# Density and volume per atom of crystals that contain tin

The density and volume per atom of 14 crystals that contain tin are tabulated below. I obtained them from calculations with PBE, carried out in the unnamed plane-wave code.

| crystal | density (g/cm³) | volume per atom (Å³) |
|---|---|---|
| Ni3Sn4 (C2/m) | 8.42 | 18.3 |
| CdSnO2 (P4/mmm) | 7.45 | 14.7 |
| CdSnO2 (P-3m1) | 7.12 | 15.3 |
| GeSn4 (I4/m) | 6.94 | 26.2 |
| Sn2TeO3 (Amm2) | 6.51 | 17.6 |
| Sn3Sb2 (R-3c) | 6.16 | 32.3 |
| SiSn2 (P-6m2) | 6.14 | 23.9 |
| SnO (P4/nmm) | 5.89 | 19.0 |
| Si3Sn4 (R-3m) | 5.27 | 25.2 |
| AgSn2SeI3 (Amm2) | 5.22 | 36.6 |
| Si3SnSe4 (Pm-3m) | 5.05 | 21.3 |
| MgSn2O3 (P6/mmm) | 3.97 | 21.6 |
| SnSe4 (P-6m2) | 3.54 | 40.8 |
| K4Sn (Im-3m) | 1.50 | 60.8 |

Crystals with a larger volume per atom tend to have a lower density, though not in every case. One exception is Sn3Sb2: its volume per atom is larger than that of Si3SnSe4 (32.3 Å³ against 21.3 Å³), yet its density is higher (6.16 g/cm³ against 5.05 g/cm³).

The higher density of Sn3Sb2 comes from its heavier atoms. Its mean atomic mass is 119.9 u, compared with 64.9 u for Si3SnSe4, and that outweighs its larger volume per atom. The 5 crystals that contain oxygen have a mean volume per atom of 17.6 Å³. For the others the mean is 31.7 Å³. Of all entries, K4Sn shows the largest volume per atom (60.8 Å³), while CdSnO2 (P4/mmm) shows the smallest volume per atom (14.7 Å³).